I calculated the band gaps of 10 crystals of space group Cm with PBE0@PBE, using GPAW 26.7.0, and the values are collected below. The calculations start from structures previously relaxed with r2SCAN. Only the mean atomic mass is not a calculated quantity here, since it follows from the formula.

```
crystal       band gap (eV)  mean atomic mass (u)
BaMgCl2F2             7.339                  45.1
BaMgBr2F2             6.117                  59.9
BaMgI2F2              4.386                  75.6
Si7GeC8               3.735                  22.8
Si2Sn2SO7             3.011                  36.5
Zn2Cd9HgS12           2.801                  72.0
Cd5HgS6               2.419                  79.6
Zn3CdHg2S6            2.356                  75.2
Al2Ga3InAs5P          2.051                  65.3
Si5Ge                 1.541                  35.5
```

- At the top of the range in band gap is BaMgCl2F2 with 7.339 eV, at the bottom Si5Ge with 1.541 eV.
- The mean atomic mass and the band gap do not appear to be related in any clear way here.
- The mean band gap is 5.947 eV for the 3 crystals that contain magnesium and 2.559 eV for the remaining ones.
- In the series BaMgCl2F2 7.339 eV, BaMgBr2F2 6.117 eV, BaMgI2F2 4.386 eV, where one element moves down a group, the band gap falls at each step.